Calculated volume per atom and elastic constant C11 of crystals of space group P4/mmm

The following table reports the volume per atom and elastic constant C11 of 12 crystals of space group P4/mmm. All values were computed at the PBE level with VASP 6.6.1.

| crystal | volume per atom (Å³) | C11 (GPa) |
|---|---|---|
| Sn2TeS | 29.3 | 80.96 |
| Ca2NbAlO6 | 11.8 | 353.22 |
| YScN2 | 13.2 | 351.26 |
| Al2CuRh | 13.5 | 207.30 |
| ZnPt | 14.6 | 291.01 |
| YCd4BiO4 | 19.1 | 102.90 |
| Rb2Sn2O5 | 17.0 | 134.34 |
| Li2PbPN | 15.6 | 125.74 |
| CuSn | 19.1 | 77.02 |
| TiCrN2 | 9.3 | 499.75 |
| HfNbN2 | 11.2 | 473.86 |
| Sc2PBrCl2 | 24.1 | 130.19 |

For most of the crystals, a higher elastic constant C11 goes together with a smaller volume per atom. Not all crystals follow this pattern. The elastic constant C11 is higher for Sc2PBrCl2 (130.19 GPa) than for YCd4BiO4 (102.90 GPa), whereas the volume per atom of Sc2PBrCl2 (24.1 Å³) is larger than that of YCd4BiO4 (19.1 Å³). Averaged over the 4 crystals that contain nitrogen, the elastic constant C11 is 362.65 GPa, and over the others 172.12 GPa. Of all entries, TiCrN2 shows the highest elastic constant C11, 499.75 GPa, and CuSn the lowest, 77.02 GPa.

Calculations of this kind do not establish whether all of these crystals can be made, and some of them exist only on paper.